Calculated distance to the site's neighbours and change in volume per atom of point defects in crystals that contain oxygen

This table contains 7 point defects in crystals that contain oxygen together with their distance to the site's neighbours and change in volume per atom. None of the values were taken from elsewhere, since I calculated all of them with MACE-MPA-0+D3(BJ) in MACE 0.3.16.

```
crystal,crystal structure,defect,mean distance to neighbours (Å),change in volume (%)
BiVO4,I4_1/a,3.12% Cl,2.34,2.1
HgPbO3,R-3c,8.33% N,2.22,-0.4
BaTiO3,Amm2,25% Zr,2.11,4.3
ZnCdO2,P3m1,25% Mg,2.01,-0.2
MgZnO2,Cm,16.7% Cu,2.00,0.1
Nb2O5,C2/c,5% V,1.94,-0.7
Si2GeO6,C2,25% Ga,1.84,4.5
```

I found the largest change in volume per atom for Si2GeO6 with 25% Ga, at 4.5 %, while the smallest belongs to Nb2O5 with 5% V, at −0.7 %. Comparing the change in volume per atom with the distance to the site's neighbours, I did not see a consistent pattern in these crystals.